Crystals of space group P2_13, calculated formation energy, volume per atom and density

The table lists formation energy, volume per atom and density for 15 crystals of space group P2_13, calculated with PBE in GPAW. The mean atomic mass is derived from the formula alone.

```
crystal,mean atomic mass (u),formation energy (eV/atom),volume per atom (Å³),density (g/cm³)
PtBiTe,177,-0.34,25.7,11.454
BaPtSi,120,-0.93,25.3,7.881
OsSi,109,-0.33,13.7,13.230
RuGe,87,-0.27,14.6,9.877
Na3BiSe3,74,-0.85,26.4,4.629
NiAsSe,71,-0.29,16.9,6.962
CoGe,66,-0.20,12.5,8.756
NiGe,66,-0.17,13.2,8.241
FeGe,64,-0.09,12.7,8.368
MnGe,64,-0.12,13.5,7.862
CoSi,44,-0.59,10.9,6.598
NiSi,43,-0.39,11.6,6.225
AlNi,43,-0.63,12.4,5.734
FeSi,42,-0.48,11.1,6.272
MnSi,42,-0.46,11.6,5.938
```

A larger volume per atom tends to go with a higher mean atomic mass. Against this tendency, the volume per atom of MnSi exceeds that of CoSi (11.6 Å³ against 10.9 Å³), while its mean atomic mass is lower: 42 u against 44 u.

Volume per atom barely separates PtBiTe from BaPtSi (25.7 Å³, 25.3 Å³). Mean atomic mass does: 177 u against 120 u. The volume per atom is largest for Na3BiSe3, at 26.4 Å³, and smallest for CoSi, at 10.9 Å³.